All values in the table below are results of calculations with PBE+D3(BJ) in VASP 6.6.1. They give the mean nearest-neighbour distance, maximum zone-centre phonon frequency without LO shift, minimum optical phonon frequency and density of 9 crystals of three elements.

| crystal | structure | mean nearest-neighbour distance (Å) | max. phonon at Γ, no LO shift (cm⁻¹) | min. optical phonon at Γ (cm⁻¹) | density (g/cm³) |
|---|---|---|---|---|---|
| Zn2SbI | P3m1 | 2.635 | 208 | 17.80 | 5.101 |
| ZnSnS3 | P3m1 | 2.446 | 391 | 28.69 | 4.190 |
| HfTiTe4 | P-3m1 | 2.810 | 272 | 31.01 | 7.621 |
| BiSbI6 | P312 | 3.043 | 151 | 34.05 | 5.473 |
| CdHgBr4 | C2/m | 2.808 | 151 | 34.43 | 5.928 |
| Mg2AsI | R3m | 2.602 | 349 | 40.49 | 3.393 |
| Mg3BiSb | P3m1 | 2.901 | 248 | 66.90 | 5.111 |
| GaCuS2 | P4/mmm | 2.463 | 322 | 68.29 | 5.314 |
| TaTeS | R3m | 2.575 | 338 | 126.31 | 8.594 |

- Crystals with a higher maximum zone-centre phonon frequency without LO shift tend to have a smaller mean nearest-neighbour distance.
- The tendency does not hold for HfTiTe4 and Zn2SbI. With a maximum zone-centre phonon frequency without LO shift of 272 cm⁻¹, HfTiTe4 exceeds Zn2SbI (208 cm⁻¹), but the mean nearest-neighbour distance of HfTiTe4, 2.810 Å, is larger than that of Zn2SbI, 2.635 Å.
- Of all crystals listed, BiSbI6 has the largest mean nearest-neighbour distance (3.043 Å) and ZnSnS3 the smallest (2.446 Å).